This brief covers 14 crystals of space group P-4m2 that contain oxygen. Their density and volume per atom, as listed in the table, were calculated with PET-OMat-S+D3(BJ) in UPET. Unlike the other columns, the mean atomic mass is determined by the formula alone.

| crystal | density (g/cm³) | mean atomic mass (u) | volume per atom (Å³) |
|---|---|---|---|
| LaNbO4 | 6.479 | 49 | 12.63 |
| NbAlO4 | 5.072 | 31 | 10.03 |
| ScNbO4 | 5.203 | 34 | 10.74 |
| MgZnO2 | 4.205 | 30 | 12.01 |
| HfTi3O8 | 6.128 | 38 | 10.16 |
| HfSn3O8 | 7.947 | 55 | 11.54 |
| ZrHfO4 | 8.272 | 56 | 11.16 |
| Hf4Si2GeSnO16 | 7.240 | 51 | 11.63 |
| Zn3CdO4 | 5.889 | 47 | 13.13 |
| TaAlO4 | 7.581 | 45 | 9.93 |
| Zr3HfO8 | 7.145 | 48 | 11.24 |
| ZnCdO2 | 6.125 | 52 | 14.22 |
| HfGeO4 | 8.194 | 53 | 10.64 |
| ZrHf3O8 | 9.411 | 63 | 11.10 |

As a rule, though not without exception, the crystals with a higher mean atomic mass also show a higher density. The tendency does not hold for ZnCdO2 compared with TaAlO4. Although the mean atomic mass of ZnCdO2 is higher, 52 u as opposed to 45 u, its density of 6.125 g/cm³ is lower than the 7.581 g/cm³ of TaAlO4. That ZnCdO2 is less dense than TaAlO4 while having heavier atoms is explained by the volume per atom alone. It amounts to 14.22 Å³ for ZnCdO2, whereas TaAlO4 has 9.93 Å³.